In the following table, 11 crystals of space group Pmc2_1 that contain silicon are compared by their lattice parameter c, maximum zone-centre phonon frequency without LO shift and Young's modulus. These values come from calculations with PET-OMat-S in UPET.

```
crystal      c (Å)  max. phonon at Γ, no LO shift (cm⁻¹)  Young's modulus (GPa)
CoNiSiGe    5.3222                                383.88                    182
CoCuSiGe    5.3713                                374.74                    131
PtIrSi2     5.5022                                425.07                    221
Pt2WSi3     5.5939                                409.50                    230
VCo2WSi2    6.0179                                457.44                    317
TiCo2MoSi2  6.0675                                459.65                    291
TiTaSi2     6.5311                                446.89                    248
ZrTaSi2     6.7489                                421.20                    251
ZrHfSi2     6.9632                                388.01                    221
Hf2SiGe     6.9778                                337.13                    192
ZrPdSi2     7.0910                                417.46                    125
```

The maximum zone-centre phonon frequency without LO shift and the lattice parameter c do not seem to be related in any clear way for these crystals.